For each of 15 crystals with the half-Heusler structure, the lattice parameter a and Young's modulus given in the table were obtained from PET-OMAD-S calculations carried out with UPET.

```
crystal,a (Å),Young's modulus (GPa)
VCoSi,5.37,261.43
LiCdAs,6.23,70.27
HfPdSn,6.28,138.40
AlGaAu,6.03,55.07
InTlPt,6.46,53.36
MgCuSb,6.16,93.51
TiPdGe,5.88,131.92
GaInPt,6.17,60.40
TiRhSb,6.07,137.93
AlInPt,6.16,76.77
NbFeBi,6.01,155.83
MgAgSb,6.47,42.26
NbCoSb,5.90,128.25
HfNiSi,5.73,212.20
LiZnSb,6.30,65.15
```

With a Young's modulus of 261.43 GPa, VCoSi stands at the top of the set. MgAgSb stands at the bottom, with 42.26 GPa. The data suggest an inverse tendency: where the lattice parameter a is larger, the Young's modulus is usually lower. HfPdSn and AlGaAu go against this tendency. HfPdSn has the larger lattice parameter a of the two (6.28 Å against 6.03 Å). Yet its Young's modulus is higher: 138.40 GPa against 55.07 GPa. Of the crystals in the table, 3 contain indium. Their Young's modulus averages 63.51 GPa, against 124.35 GPa for the others.